# Calculated density, volume per atom and Fermi velocity for crystals that contain platinum

The table lists the density, volume per atom and Fermi velocity of 6 crystals that contain platinum, calculated with PBE in SIESTA. Mean atomic masses are taken from the formula and were not calculated.

```
crystal    structure  mean atomic mass (u)  density (g/cm³)  volume per atom (Å³)  mean Fermi velocity (×10⁵ m/s)
CoNi2Pt         Pmm2                 92.85            12.48                  12.4                           2.140
CoNiPdPt        Pmmm                104.78            12.99                  13.4                           2.603
NiPtAsI         P3m1                113.90             9.49                  19.9                           3.390
LuPt3     Cu3Au type                190.05            18.52                  17.0                           3.855
Au2PdPt         P2/m                173.86            17.26                  16.7                           5.087
LaPt            Cmcm                167.00            10.93                  25.4                           5.269
```

As a rule, a larger volume per atom goes with a higher Fermi velocity in this table. Compare NiPtAsI and Au2PdPt: the volume per atom is 19.9 Å³ against 16.7 Å³, the Fermi velocity 3.390 ×10⁵ m/s against 5.087 ×10⁵ m/s, so NiPtAsI combines a larger volume per atom with a Fermi velocity that is lower. The 3 crystals that contain nickel have a mean volume per atom of 15.2 Å³, the others one of 19.7 Å³. The volume per atom ranges from 12.4 Å³ for CoNi2Pt to 25.4 Å³ for LaPt.